Calculated elastic constant C44, elastic constant C33, shear modulus and volume per atom of crystals that contain iron

The table lists the calculated elastic constant C44, elastic constant C33, shear modulus and volume per atom of 14 crystals that contain iron, obtained with MACE-MPA-0 in MACE.

| crystal | C44 (GPa) | C33 (GPa) | shear modulus (GPa) | volume per atom (Å³) |
|---|---|---|---|---|
| MnFe2Ni (P4/mmm) | 131 | 263 | 93.52 | 11.2 |
| Fe5Co2Pd3 (P4/mmm) | 100 | 206 | 62.58 | 13.1 |
| Fe2Co2Pd (R3m) | 44 | 293 | 56.91 | 12.6 |
| ZrFeBC (P4mm) | 15 | 331 | 50.83 | 10.9 |
| TiFePd6 (P4/mmm) | 101 | 242 | 79.89 | 15.0 |
| Ta3Fe3S8 (R-3m) | 9 | 110 | 16.09 | 17.9 |
| GaFe3O6 (R3) | 57 | 240 | 62.11 | 10.6 |
| Al2FeRuO6 (R3) | 64 | 247 | 70.78 | 9.8 |
| FeNiPd2 (P4/mmm) | 108 | 209 | 78.70 | 13.7 |
| ScFeO3 (R3c) | 69 | 228 | 69.34 | 11.3 |
| SrFe2SnO6 (P4/mmm) | 73 | 245 | 67.46 | 12.0 |
| Fe5Ni4 (I4/mmm) | 100 | 194 | 58.88 | 11.6 |
| Fe4Co4CN (P4/mmm) | 94 | 329 | 100.03 | 10.4 |
| FeCo2Ni (P4/mmm) | 118 | 212 | 78.98 | 11.3 |

Fe4Co4CN has the highest shear modulus in the table, at 100.03 GPa, and Ta3Fe3S8 the lowest, at 16.09 GPa. The elastic constant C44 broadly follows the shear modulus: crystals whose shear modulus is higher mostly have a higher elastic constant C44. Al2FeRuO6 departs from this: its shear modulus is higher than that of Fe5Ni4 (70.78 GPa against 58.88 GPa), yet its elastic constant C44 is lower (64 GPa against 100 GPa).